**Crystals that contain bromine: effective hole mass and mean nearest-neighbour distance**

For 10 crystals that contain bromine I ran rev-vdW-DF2 calculations in CP2K 2026.2. The table shows the resulting effective hole mass and mean nearest-neighbour distance. The mean atomic mass column comes straight from the chemical formula, not from the calculations.

| crystal | structure | mean atomic mass (u) | hole mass (mₑ) | mean nearest-neighbour distance (Å) |
|---|---|---|---|---|
| K3BaSe2Br | P4/mmm | 70.35 | 0.48 | 3.2782 |
| Bi4Se4IBr3 | Pm | 126.53 | 0.76 | 2.9133 |
| SnBrCl | Cmmm | 78.02 | 0.79 | 2.9072 |
| SrCaBr4 | R-3m | 74.55 | 0.79 | 3.1019 |
| Sr2H2BrCl | P4mm | 48.77 | 0.84 | 2.7042 |
| Bi4Se4I3Br | Pm | 134.37 | 0.85 | 2.9382 |
| SrCaBr3Cl | R3m | 67.14 | 0.87 | 3.0282 |
| SrCaBr2Cl2 | R3m | 59.73 | 0.93 | 3.0085 |
| SrCaBrCl3 | R3m | 52.33 | 1.03 | 2.9488 |
| PbBrCl | Cmmm | 107.52 | 1.17 | 2.9571 |

The effective hole mass tells you little about the mean atomic mass in this table. I don't see a consistent pattern. Of all the entries, PbBrCl comes out with the largest effective hole mass (1.17 mₑ), while the smallest effective hole mass belongs to K3BaSe2Br (0.48 mₑ).